For 7 crystals of space group Cmmm, the table gives the band gap, Debye temperature and bulk modulus calculated with LDA in Quantum ESPRESSO.

```json
[
  {"crystal": "TiSiO4", "band gap (eV)": 1.04, "elastic Debye temperature (K)": 954, "bulk modulus (GPa)": 275.3},
  {"crystal": "ScAlGa2N4", "band gap (eV)": 0.39, "elastic Debye temperature (K)": 814, "bulk modulus (GPa)": 245.9},
  {"crystal": "ScAlIn2N4", "band gap (eV)": 1.17, "elastic Debye temperature (K)": 637, "bulk modulus (GPa)": 216.9},
  {"crystal": "TaSi", "band gap (eV)": 0.00, "elastic Debye temperature (K)": 386, "bulk modulus (GPa)": 199.8},
  {"crystal": "Y2ScAlN4", "band gap (eV)": 0.25, "elastic Debye temperature (K)": 704, "bulk modulus (GPa)": 190.7},
  {"crystal": "TiSi", "band gap (eV)": 0.00, "elastic Debye temperature (K)": 520, "bulk modulus (GPa)": 151.9},
  {"crystal": "SrLaCu4Si4", "band gap (eV)": 0.00, "elastic Debye temperature (K)": 441, "bulk modulus (GPa)": 115.0}
]
```

Bulk modulus and band gap tend to rise together here: a larger band gap mostly comes with a higher bulk modulus. Not every pair follows this. For ScAlIn2N4, the band gap is larger than for TiSiO4 (1.17 eV against 1.04 eV), but the bulk modulus is lower (216.9 GPa against 275.3 GPa).